# Net spin moments per atom computed for crystals of two elements

Values of net spin moments per atom for 15 crystals of two elements follow. They were calculated with WC in FLEUR. Geometries come from a prior relaxation with PBEsol. Unlike the other columns, the mean atomic mass is taken from the formula.

```
crystal,mean atomic mass (u),net moment per atom (μB)
GdFe5 (P6/mmm),73,2.61
Ce3In (Cu3Au type),134,0.49
FeCo (CsCl type),57,2.20
MnNi (CsCl type),57,2.15
Pr2O3 (P-3m1),66,0.80
Ni2Pd (CdI2 type),75,0.57
FeCo (Cmmm),57,2.15
CoCu (P3m1),61,0.77
FeSi (zinc blende),42,0.48
CoIr (P-3m1),126,0.80
VO2 (rutile),28,0.33
FeW (CsCl type),120,0.86
FeCo (P2_1/m),57,2.14
MnNi3 (Cu3Au type),58,1.10
FeO (rock salt),36,2.00
```

GdFe5 has the largest net spin moment per atom (2.61 μB), VO2 the smallest net spin moment per atom (0.33 μB). Here the mean atomic mass says little about the net spin moment per atom.